# Density of states near the Fermi level, surface energy, mean nearest-neighbour distance and work function for films with (010) faces that contain oxygen, as calculated

Here we collect 7 films with (010) faces that contain oxygen together with their density of states near the Fermi level, surface energy, mean nearest-neighbour distance and work function. Every value was calculated with PBE, using CP2K.

| crystal | crystal structure | film | DOS within 0.2 eV of the Fermi level (states/eV per atom) | surface energy (J/m²) | mean nearest-neighbour distance (Å) | work function (eV) |
|---|---|---|---|---|---|---|
| NbRuO4(010) | Cmmm | 9.9 Å | 0.76 | 0.66 | 1.99 | 5.11 |
| TiWO4(010) | Cmmm | 13.7 Å | 0.71 | 0.70 | 1.95 | 4.78 |
| HfWO4(010) | Cmmm | 14.0 Å | 0.73 | 0.84 | 2.00 | 3.46 |
| TiIrO4(010) | Cmmm | 9.7 Å | 0.51 | 0.87 | 1.94 | 5.90 |
| NbWO4(010) | Cmmm | 3.5 Å | 0.56 | 1.15 | 1.96 | 5.04 |
| WMoO4(010) | Cmmm | 14.0 Å | 0.37 | 1.20 | 1.96 | 5.33 |
| TiIr2WO8(010) | Immm | 9.7 Å | 0.70 | 1.44 | 1.93 | 5.53 |

Of all the crystals in the table, NbRuO4(010) has the highest density of states near the Fermi level, 0.76 states/eV per atom, and WMoO4(010) the lowest, 0.37 states/eV per atom. As a rule of thumb, a higher surface energy goes with a lower density of states near the Fermi level in this table, with some exceptions. TiIr2WO8(010) and TiIrO4(010) go against the tendency. Although the surface energy of TiIr2WO8(010) is higher (1.44 J/m² versus 0.87 J/m²), its density of states near the Fermi level is higher than that of TiIrO4(010) (0.70 states/eV per atom versus 0.51 states/eV per atom).